The lattice parameter a and density shown for these 11 crystals of space group P4/nmm that contain oxygen are calculated values, obtained with r2SCAN+D3(BJ) in VASP. One column stands apart: the mean atomic mass follows from the composition, not from the calculations.

```
crystal    a (Å)  density (g/cm³)  mean atomic mass (u)
PbO         3.98            9.351                111.60
Bi2Te2O     4.20            8.159                137.83
BiBrO       3.92            8.058                101.63
BiIO        3.99            7.919                117.29
BiClO       3.88            7.793                 86.81
Bi2S2O      3.95            7.638                 99.62
BaO         4.65            6.388                 76.66
ZnSnO2      3.85            6.178                 54.02
ZnSn2O3     3.87            5.786                 58.47
Sr2FeClO3   3.93            4.759                 44.93
Ca2FeClO3   3.82            3.676                 31.35
```

Ca2FeClO3 has the lowest density in the set, 3.676 g/cm³, while that of PbO is the highest, at 9.351 g/cm³. Sorting the table by density reveals a broad trend: crystals with a higher density mostly have a higher mean atomic mass too. One pair that goes against it is PbO and Bi2Te2O. Although PbO has the higher density, 9.351 g/cm³ compared with 8.159 g/cm³, its mean atomic mass of 111.60 u is lower than the 137.83 u of Bi2Te2O. Bi2Te2O has heavier atoms than PbO, yet it is the less dense crystal. The explanation lies in the volume per atom, 28.1 Å³ for Bi2Te2O and 19.8 Å³ for PbO. Dividing the mean atomic mass by this larger volume gives Bi2Te2O the lower density. No simple trend in density appears down the group: BiClO 7.793 g/cm³, BiBrO 8.058 g/cm³, BiIO 7.919 g/cm³.